We ran PBEsol+D3(BJ) calculations in GPAW for 12 crystals that contain fluorine, and the table shows the resulting minimum direct gaps. We started from structures that had been relaxed with PBE+D3(BJ). The mean atomic mass column needs no calculation of its own, since the formula fixes it.

\begin{tabular}{lrr}
\hline
crystal & minimum direct gap (eV) & mean atomic mass (u) \\
\hline
LuAgPF (R3m) & 0.6 & 83.20 \\
Rb4SrSe2F2 (P4/mmm) & 1.2 & 69.49 \\
CaBiS2F (P4/nmm) & 0.7 & 66.44 \\
CuSbBr2F2 (Pmn2\_1) & 0.9 & 63.85 \\
BaSnF4 (P4/nmm) & 3.5 & 55.34 \\
CuSbCl2F2 (Pmn2\_1) & 1.0 & 49.03 \\
K4SrSe2F2 (P4/mmm) & 1.3 & 48.88 \\
Na4SrSe2F2 (P4/mmm) & 1.5 & 41.72 \\
TeF4 (P2\_12\_12\_1) & 3.8 & 40.72 \\
SrLi4Se2F2 (P4/mmm) & 1.6 & 34.59 \\
InH4NF4 (I4/mcm) & 4.0 & 20.89 \\
GaH4NF4 (I4/mcm) & 5.1 & 16.38 \\
\hline
\end{tabular}

On the whole, minimum direct gap and mean atomic mass move in opposite directions here: a larger minimum direct gap usually comes with a lower mean atomic mass. An example that goes the other way: the minimum direct gap of Rb4SrSe2F2 (1.2 eV) is larger than that of CuSbBr2F2 (0.9 eV), and still Rb4SrSe2F2 has a higher mean atomic mass, 69.49 u compared with 63.85 u. Along Na4SrSe2F2 1.5 eV, K4SrSe2F2 1.3 eV, Rb4SrSe2F2 1.2 eV, where one element descends its group, the minimum direct gap drops steadily from one member to the next. At the upper end of the minimum direct gap range is GaH4NF4, with 5.1 eV. At the lower end is LuAgPF, with 0.6 eV.